### A table of crystals of space group Ima2 with lattice parameter b and volume per atom

So we have 10 crystals of space group Ima2. For each, the table shows the lattice parameter b and volume per atom, calculated with GFN1-xTB. The code was tblite 0.8.0.

```
crystal	b (Å)	volume per atom (Å³)
B2PN	5.8815	8.9
Al2AsP	7.8538	21.4
GaAlP2	7.9129	21.9
GaAlAs2	8.0134	22.8
AlGa2InAsP3	8.0203	23.0
Al2GaInAsP3	8.0291	22.7
Al3GaSbAs3	8.0740	23.2
AlInP2	8.1295	23.8
SiGe5Sn2	8.3529	25.8
In2AsP	8.5108	27.2
```

Which crystal has the largest volume per atom? That's In2AsP, at 27.2 Å³. The smallest belongs to B2PN, at 8.9 Å³. Put the lattice parameter b next to the volume per atom. Mostly, when one goes up, so does the other. Here's an exception. The lattice parameter b of Al2GaInAsP3, 8.0291 Å, is larger than the 8.0134 Å of GaAlAs2. Even so, the volume per atom of Al2GaInAsP3 is smaller: 22.7 Å³, where GaAlAs2 has 22.8 Å³.